# Calculated longitudinal speed of sound, Young's modulus and density of crystals of space group Cm

The longitudinal speed of sound, Young's modulus and density shown here for 13 crystals of space group Cm were not measured but calculated, with PET-OMAD-S as implemented in UPET 0.3.1.

| crystal | longitudinal speed of sound (km/s) | Young's modulus (GPa) | density (g/cm³) |
|---|---|---|---|
| HfTa6NbC4 | 4.99 | 266 | 14.0 |
| Cd2Hg6SeS7 | 3.29 | 39 | 7.0 |
| Cd2Cu4Sn2Te7S | 3.49 | 47 | 6.0 |
| Ge11Sn3 | 4.21 | 77 | 5.4 |
| AlGa2InAs4 | 4.55 | 82 | 5.0 |
| ZnCd6S7 | 4.24 | 51 | 4.8 |
| Al2Ga2InAs5 | 4.72 | 84 | 4.8 |
| Al3Ga3InAs7 | 4.81 | 87 | 4.7 |
| Al2Ga2SbN3 | 5.53 | 106 | 4.6 |
| Si4Ge2SnC3 | 7.08 | 189 | 4.5 |
| Al4GaSb4As | 4.57 | 75 | 4.4 |
| Al6Sb3AsP2 | 5.33 | 83 | 3.7 |
| ScAl2B5P8 | 7.91 | 148 | 2.9 |

Crystals with a higher density generally had a lower longitudinal speed of sound. An exception to this tendency was HfTa6NbC4: its density was higher than that of ZnCd6S7 (14.0 g/cm³ against 4.8 g/cm³), yet its longitudinal speed of sound was higher (4.99 km/s against 4.24 km/s). Among these crystals, ScAl2B5P8 had the lowest density (2.9 g/cm³) and HfTa6NbC4 the highest (14.0 g/cm³). Among the crystals in the table, 7 contain aluminium. Their mean density was 4.3 g/cm³, while that of the others was 7.0 g/cm³. These results did not settle which of the crystals could actually be made. Some of them were purely hypothetical.